Calculations with PBEsol in VASP 6.6.1 gave the maximum atomic spin moment, mean nearest-neighbour distance and density of 14 crystals of space group I4mm, which are listed in the table. The mean atomic mass was worked out from the formula and was not part of the computed results.

```
crystal	max. spin moment of an atom (μB)	mean nearest-neighbour distance (Å)	mean atomic mass (u)	density (g/cm³)
CeCu2SiGe	0.203	2.52	73.59	7.50
KYIrO4	0.246	2.07	54.89	7.03
Al4CoNiPt2	0.542	2.51	76.96	9.79
HfRuPb2O6	1.355	2.11	79.00	10.11
RbTlNiF4	1.695	2.23	60.65	6.23
ZrCr2CN2	2.055	1.98	39.21	6.61
LuVAg	2.100	2.83	111.26	9.69
CaMgMnO4	2.490	1.92	26.19	4.07
Hf2CrCN2	2.532	2.11	74.83	11.39
Al3FeCo2Ni2	2.762	2.44	46.51	6.76
Ca3MnReSe7	3.501	2.59	76.18	5.29
RbKMnF4	4.545	2.26	36.50	3.58
EuRhGe3	6.470	2.55	94.55	8.25
GdAl3Ag	6.812	2.63	69.21	5.90
```

At the two ends of the range of density stood Hf2CrCN2 with 11.39 g/cm³ and RbKMnF4 with 3.58 g/cm³. In most pairs of crystals, the one with the higher density also had the higher mean atomic mass. KYIrO4 and Ca3MnReSe7 did not fit this. The density of KYIrO4 was higher (7.03 g/cm³ against 5.29 g/cm³), but its mean atomic mass, 54.89 u, was lower than the 76.18 u of Ca3MnReSe7. The volume per atom of Ca3MnReSe7 is 23.9 Å³, while that of KYIrO4 is 13.0 Å³. This is why Ca3MnReSe7 ends up less dense than KYIrO4, even though its atoms are heavier on average. A close match in density (9.79 g/cm³ for Al4CoNiPt2, 9.69 g/cm³ for LuVAg) did not carry over to the mean atomic mass, which was 76.96 u and 111.26 u respectively.